Single layers that contain tellurium: energy above the bulk and density of states near the Fermi level

rev-vdW-DF2 calculations in Quantum ESPRESSO gave the energy above the bulk and density of states near the Fermi level listed here for 13 single layers that contain tellurium.

| crystal | energy above the bulk (J/m²) | DOS within 0.2 eV of the Fermi level (states/eV per atom) |
|---|---|---|
| CdSiTe2Se | 0.329 | 0.378 |
| Ti2Te2C | 0.348 | 0.855 |
| HfTiTe2Se2 | 0.349 | 0.333 |
| HfTe2 | 0.356 | 0.290 |
| ZrMoTe2Se2 | 0.367 | 0.497 |
| CuTe | 0.372 | 0.339 |
| HfNbTe2Se2 | 0.373 | 0.555 |
| HfPtTe2S2 | 0.377 | 0.317 |
| TiTe2 | 0.401 | 0.481 |
| VMoTe4 | 0.419 | 0.668 |
| TaWTe2S2 | 0.444 | 0.694 |
| GePbTeC | 0.519 | 0.233 |
| PdPtTeS | 0.712 | 0.643 |

The density of states near the Fermi level does not follow the energy above the bulk in any clear way here. Similar in energy above the bulk, at 0.348 J/m² and 0.349 J/m², Ti2Te2C and HfTiTe2Se2 differ clearly in density of states near the Fermi level, at 0.855 states/eV per atom and 0.333 states/eV per atom.